This table lists the mean nearest-neighbour distance and minimum direct gap of 14 crystals of space group P-3m1, calculated with r2SCAN in VASP. The mean atomic mass column comes straight from the chemical formula, not from the calculations.

| crystal | mean nearest-neighbour distance (Å) | mean atomic mass (u) | minimum direct gap (eV) |
|---|---|---|---|
| Hf2CN4 | 1.7130 | 60.7 | 3.08 |
| MgB2C2 | 1.7851 | 14.0 | 3.50 |
| MgHfAl2O6 | 1.8932 | 35.3 | 2.73 |
| ScAl2GaO6 | 1.9008 | 26.5 | 4.14 |
| K2PdC2 | 2.1043 | 41.7 | 1.56 |
| MgZn2O3 | 2.1169 | 33.8 | 2.58 |
| Zr3SnPb2O9 | 2.1933 | 63.4 | 2.63 |
| Rb2PtSi2 | 2.7115 | 84.4 | 0.25 |
| Y2S3 | 2.7235 | 54.8 | 2.50 |
| CaMg2As2 | 2.7276 | 47.7 | 2.33 |
| SrAg2Se2 | 2.8171 | 92.3 | 0.97 |
| MgSn2Se2S | 2.8425 | 75.3 | 0.20 |
| La2TeS2 | 2.9591 | 93.9 | 2.52 |
| La2Se2S | 2.9742 | 93.6 | 2.16 |

Crystals with a higher mean atomic mass tend to have a larger mean nearest-neighbour distance as well. Compare Hf2CN4 with MgZn2O3. Although the mean atomic mass of Hf2CN4 is higher (60.7 u against 33.8 u), its mean nearest-neighbour distance is smaller, at 1.7130 Å against 2.1169 Å. The mean nearest-neighbour distance ranges from 1.7130 Å for Hf2CN4 up to 2.9742 Å for La2Se2S.